For 15 crystals of space group Cm that contain selenium, the following table gives the Young's modulus and density. These values come from calculations with PET-OMAD-S, carried out in UPET 0.3.1.

| crystal | Young's modulus (GPa) | density (g/cm³) |
|---|---|---|
| Tl2Bi2TeSe3 | 46 | 8.29 |
| Bi3SbTe5Se | 40 | 7.56 |
| In3Ag3Te5Se | 57 | 7.55 |
| GeSn2TeSe3 | 47 | 6.14 |
| Zn5CdTe3Se3 | 60 | 5.62 |
| Zn4TeSe3 | 68 | 5.48 |
| Cd4Se3S | 40 | 5.47 |
| Zn5CdTe2Se3S | 63 | 5.43 |
| Zn3CdTeSe2S | 61 | 5.36 |
| ZnCd4Se3S2 | 49 | 5.33 |
| MgCd5Te3Se2S | 37 | 5.31 |
| Li2HgSnSe3S | 34 | 5.05 |
| Na2HgSnSe3S | 22 | 4.93 |
| Mg5TeSe3S | 98 | 4.14 |
| Mg2TeSe | 33 | 3.58 |

The two ends of the table in density are Tl2Bi2TeSe3, with 8.29 g/cm³, and Mg2TeSe, with 3.58 g/cm³, the former having the highest density and the latter the lowest density. Comparing the density with the Young's modulus across the table, we find no consistent pattern connecting them. The 3 crystals that contain magnesium have a mean density of 4.34 g/cm³, compared with 6.02 g/cm³ for the remaining ones.